## Cobalt-doped crystals: distance to the site's neighbours, substitution energy and change in volume per atom

The table lists distance to the site's neighbours, substitution energy and change in volume per atom for 17 cobalt-doped crystals, calculated with PET-OMat-S in UPET 0.3.1.

| crystal | crystal structure | defect | mean distance to neighbours (Å) | substitution energy (eV) | change in volume (%) |
|---|---|---|---|---|---|
| YGa3N4 | P-43m | Co-doped, cell of 32 atoms | 1.97 | 3.7 | -3.175 |
| NbN | NiAs type | Co-doped, cell of 48 atoms | 2.24 | 3.1 | -0.620 |
| Si3Ge | P-4m2 | Co-doped, cell of 32 atoms | 2.23 | 1.8 | -0.862 |
| Si2Sn | P3m1 | Co-doped, cell of 48 atoms | 2.29 | 1.3 | -1.002 |
| MnB2 | P6/mmm | Co-doped, cell of 24 atoms | 2.26 | 1.1 | -0.470 |
| PtSb2 | Pa-3 | Co-doped, cell of 24 atoms | 2.58 | 1.1 | -1.853 |
| ScInN2 | P4/mmm | Co-doped, cell of 32 atoms | 2.15 | 0.9 | -2.662 |
| CuAgS | Cmcm | Co-doped, +1.5% biaxial strain in the (001) plane, cell of 24 atoms | 2.29 | 0.9 | 0.292 |
| Rh3Si2 | P-3m1 | Co-doped, cell of 30 atoms | 2.64 | 0.8 | -0.975 |
| Au | fcc | Co-doped, cell of 27 atoms | 2.88 | 0.8 | -1.086 |
| TiPtGe | half-Heusler | Co-doped, cell of 24 atoms | 2.48 | 0.7 | -1.788 |
| Cu | hcp | Co-doped, cell of 36 atoms | 2.54 | 0.7 | -0.237 |
| VRh | P4/mmm | Co-doped, cell of 32 atoms | 2.63 | 0.6 | -0.816 |
| CuPt7 | Fm-3m | Co-doped, cell of 32 atoms | 2.77 | 0.4 | 0.054 |
| AlNi | CsCl type | Co-doped, cell of 32 atoms | 2.49 | 0.2 | -0.157 |
| Al4Ni3Rh | P4/mmm | Co-doped, cell of 32 atoms | 2.48 | 0.2 | -0.192 |
| AlCu | WC type | Co-doped, cell of 36 atoms | 2.66 | -0.6 | -0.571 |

Distance to the site's neighbours ranges from 1.97 Å for Co-doped YGa3N4 to 2.88 Å for Co-doped Au. The table shows a tendency toward a smaller distance to the site's neighbours in crystals with a higher substitution energy. The tendency does not hold for Co-doped Au and Co-doped AlNi. Although the substitution energy of Co-doped Au (0.8 eV) is higher than that of Co-doped AlNi (0.2 eV), its distance to the site's neighbours (2.88 Å) is larger than that of Co-doped AlNi (2.49 Å). Likewise, Co-doped Rh3Si2 has a higher substitution energy than Co-doped Al4Ni3Rh (0.8 eV against 0.2 eV) and still a larger distance to the site's neighbours (2.64 Å against 2.48 Å). Of the crystals listed, 3 contain nitrogen. Their mean distance to the site's neighbours is 2.12 Å, against 2.52 Å for the others.